## A table of effective hole mass and minimum direct gap for crystals of three elements

I used SIESTA with PBE+D3(BJ) to calculate the effective hole mass and minimum direct gap of 14 crystals of three elements, and the table lists the results. Keep in mind where the structures come from. They were relaxed earlier with PBE. A note on the mass column. No calculation is needed for it. It comes from the chemical formula alone.

```
crystal           hole mass (mₑ)  mean atomic mass (u)  minimum direct gap (eV)
Si2GeN4 (Pm)                 1.2                  26.4                    3.518
SiSnC2 (P3m1)                0.4                  42.7                    2.163
Zn2As2O7 (C2/m)              1.8                  35.7                    2.116
SiGe5N8 (R-3m)               0.8                  35.9                    2.069
SnSiO4 (I4_1md)              1.4                  35.1                    1.925
MgZnSe2 (P6_3mc)             0.4                  61.9                    1.744
Zn5SeS4 (R3m)                0.4                  53.4                    1.723
MgZn6Se7 (R3m)               0.3                  69.2                    1.422
Sr4Sb2O (I4/mmm)             0.3                  87.1                    1.276
SnSiO4 (Pmmm)                1.8                  35.1                    1.254
InAlN2 (Pmn2_1)              0.4                  42.5                    1.067
Si4SnC5 (Imm2)               0.6                  29.1                    0.984
Ga7As6P (R3m)                0.1                  69.2                    0.415
Sb4Te5Se (Cm)                0.2                 120.4                    0.313
```

The mean atomic mass and the effective hole mass tend to move in opposite directions in this table. A crystal with a higher mean atomic mass will most often have a smaller effective hole mass. A few may break the pattern. Here is a case that breaks the rule. Zn2As2O7 has a mean atomic mass of 35.7 u, Si4SnC5 one of 29.1 u. So the mean atomic mass is higher for Zn2As2O7. Its effective hole mass is 1.8 mₑ, though, and that is larger than 0.6 mₑ for Si4SnC5.

SnSiO4 (Pmmm) and Si2GeN4 likewise go against the tendency. With 35.1 u, SnSiO4 (Pmmm) has a higher mean atomic mass than Si2GeN4, which has 26.4 u. But the effective hole mass of SnSiO4 (Pmmm) is larger: 1.8 mₑ, compared with 1.2 mₑ for Si2GeN4. Zn2As2O7 and SiGe5N8 have nearly equal mean atomic mass, 35.7 u and 35.9 u. Yet for Zn2As2O7 the effective hole mass is 1.8 mₑ, and for SiGe5N8 it is 0.8 mₑ.